Here are 8 manganese-doped crystals with their distance to the site's neighbours, change in volume per atom and gap between filled and empty levels. The values were calculated with r2SCAN+rVV10, using the unnamed plane-wave code.

| crystal | crystal structure | defect | mean distance to neighbours (Å) | change in volume (%) | gap between filled and empty levels (eV) |
|---|---|---|---|---|---|
| BiFeO3 | R3c | Mn-doped, cell of 30 atoms | 2.10 | -3.0 | 0.00 |
| ZnTe | zinc blende | Mn-doped, cell of 32 atoms | 2.70 | 0.7 | 1.75 |
| InN | wurtzite | Mn-doped, cell of 36 atoms | 1.99 | -1.3 | 0.00 |
| Sc4C3 | I-43d | Mn-doped, cell of 28 atoms | 2.01 | -1.1 | 0.00 |
| CaF2 | fluorite | Mn-doped, cell of 24 atoms | 2.28 | -1.9 | 4.95 |
| Cu2ZnSnS4 | I-4 | Mn-doped, cell of 32 atoms | 2.39 | 0.6 | 0.43 |
| SnS2 | CdI2 type | Mn-doped, cell of 27 atoms | 2.40 | -1.8 | 1.15 |
| YGa2N3 | P3m1 | Mn-doped, cell of 24 atoms | 2.01 | 0.3 | 0.00 |

There is a tendency for a larger distance to the site's neighbours to go with a larger gap between filled and empty levels. It is a tendency, not a strict rule. Compare Mn-doped SnS2 with Mn-doped CaF2: the distance to the site's neighbours is 2.40 Å for Mn-doped SnS2 and 2.28 Å for Mn-doped CaF2, so Mn-doped SnS2 has the larger distance to the site's neighbours. Even so, its gap between filled and empty levels of 1.15 eV is smaller than the 4.95 eV of Mn-doped CaF2.